### Films that contain molybdenum, mean nearest-neighbour distance and work function

Below are mean nearest-neighbour distance and work function of 13 films that contain molybdenum, calculated with r2SCAN using VASP.

| crystal | crystal structure | film | mean nearest-neighbour distance (Å) | work function (eV) |
|---|---|---|---|---|
| MoSiC2(11-20) | R3m | 9.3 Å | 1.8943 | 4.5 |
| MoB(001) | Cmcm | 6.1 Å | 2.0314 | 4.2 |
| TiMoC(100) | I-4m2 | 8.5 Å | 2.0406 | 4.0 |
| Nb3MoCN2(100) | I4mm | 8.7 Å | 2.1157 | 3.3 |
| TaMoC2(11-20) | P-6m2 | 8.9 Å | 2.1185 | 4.1 |
| Mo2SiC(100) | Pmn2_1 | 7.5 Å | 2.1228 | 4.4 |
| MoSi2(0001) | P6_222 | 6.6 Å | 2.5121 | 4.1 |
| Ta2WMoSi8(010) | Cmm2 | 8.0 Å | 2.5210 | 4.4 |
| MoAs2(100) | C2/m | 3.9 Å | 2.5370 | 4.5 |
| Zr3Ru2MoSi3(010) | Amm2 | 11.8 Å | 2.5631 | 3.9 |
| RuMo(100) | C2 | 14.0 Å | 2.5699 | 4.2 |
| NbMo2(10-10) | P-3m1 | 15.5 Å | 2.6626 | 4.0 |
| IrMo(001) | Pmma | 14.4 Å | 2.7024 | 5.0 |

IrMo(001) has the largest work function (5.0 eV), Nb3MoCN2(100) the smallest (3.3 eV). I see no consistent link between the mean nearest-neighbour distance and the work function in these data. Similar mean nearest-neighbour distance does not mean similar work function: Nb3MoCN2(100) and TaMoC2(11-20) have 2.1157 Å and 2.1185 Å, but 3.3 eV and 4.1 eV.